Computed formation energy and volume per atom for crystals of three elements

We calculate formation energy and volume per atom for 10 crystals of three elements with r2SCAN, running the unnamed code, and list the results below.

| crystal | structure | formation energy (eV/atom) | volume per atom (Å³) |
|---|---|---|---|
| Si3Ge2C | Cm | 0.2300 | 17.1 |
| Ta3SiC2 | P6_3/mmc | −0.6146 | 12.8 |
| NbPdSi | P-62m | −0.6501 | 15.1 |
| Ca2Ni2O5 | P4/mmm | −1.9395 | 11.0 |
| PbSeS | P4/mbm | −0.4112 | 25.6 |
| Ga5As4P | Cm | −0.4682 | 22.2 |
| Hf3TaN4 | P4/mmm | −1.6499 | 11.3 |
| TaMoN2 | Pmma | −0.7740 | 10.3 |
| Ga6Si2B | P-62m | 0.4366 | 15.9 |
| HfSnO4 | I4_1/amd | −2.5561 | 13.0 |

The table shows the volume per atom mostly following the formation energy: higher formation energy, larger volume per atom. TaMoN2 and HfSnO4 do not fit the tendency. With the higher formation energy (−0.7740 eV/atom against −2.5561 eV/atom), TaMoN2 still has the smaller volume per atom (10.3 Å³ against 13.0 Å³). One more counterexample comes from Ga6Si2B and PbSeS. For formation energy, we get 0.4366 eV/atom for Ga6Si2B and −0.4112 eV/atom for PbSeS. For volume per atom, we get 15.9 Å³ for Ga6Si2B and 25.6 Å³ for PbSeS. So Ga6Si2B has the higher formation energy but the smaller volume per atom. Averaged over the 3 crystals that contain tantalum, the volume per atom is 11.5 Å³, against 17.1 Å³ for the rest. For the volume per atom, PbSeS leads the table with 25.6 Å³, and TaMoN2 comes last with 10.3 Å³.